Elastic constant C11, minimum optical phonon frequency and elastic constant C13 of crystals that contain carbon

For 13 crystals that contain carbon, the table gives the elastic constant C11, minimum optical phonon frequency and elastic constant C13. These values come from calculations with PET-OMat-S, carried out in UPET.

| crystal | structure | C11 (GPa) | min. optical phonon at Γ (cm⁻¹) | C13 (GPa) |
|---|---|---|---|---|
| HfCrWC3 | P3m1 | 473.5 | 92.5 | 169.02 |
| BaV2C2 | P4mm | 177.3 | 27.5 | 38.45 |
| TaAlC2 | P6_3mc | 286.6 | 75.3 | 120.96 |
| NbRu4MoC6 | P-6m2 | 465.4 | 55.5 | 182.82 |
| TaNb3C4 | R-3m | 495.7 | 86.3 | 208.16 |
| HfW4C5 | R-3m | 464.6 | 62.5 | 243.03 |
| Ti4TaC5 | R-3m | 492.3 | 102.9 | 147.46 |
| Cr3Al4C6 | R-3m | 319.6 | 97.6 | 91.08 |
| WGeC2 | P3m1 | 284.9 | 93.9 | 112.16 |
| V2SiC | R-3m | 283.9 | 147.7 | 131.36 |
| TaNbV2CN3 | P4mm | 468.2 | 70.7 | 173.06 |
| SrAs2C | R-3m | 27.4 | 62.4 | 21.04 |
| LaCeB8C4 | I4/mmm | 307.9 | -110.9 | 83.86 |

Between the minimum optical phonon frequency and the elastic constant C11 there is no clear relation in this table. A close match in minimum optical phonon frequency does not guarantee one in elastic constant C11. HfCrWC3 and WGeC2, at 92.5 cm⁻¹ and 93.9 cm⁻¹, have elastic constants C11 of 473.5 GPa and 284.9 GPa. Any negative frequency listed below represents an imaginary one. So wherever such a value appears, the structure is not stable in the form considered.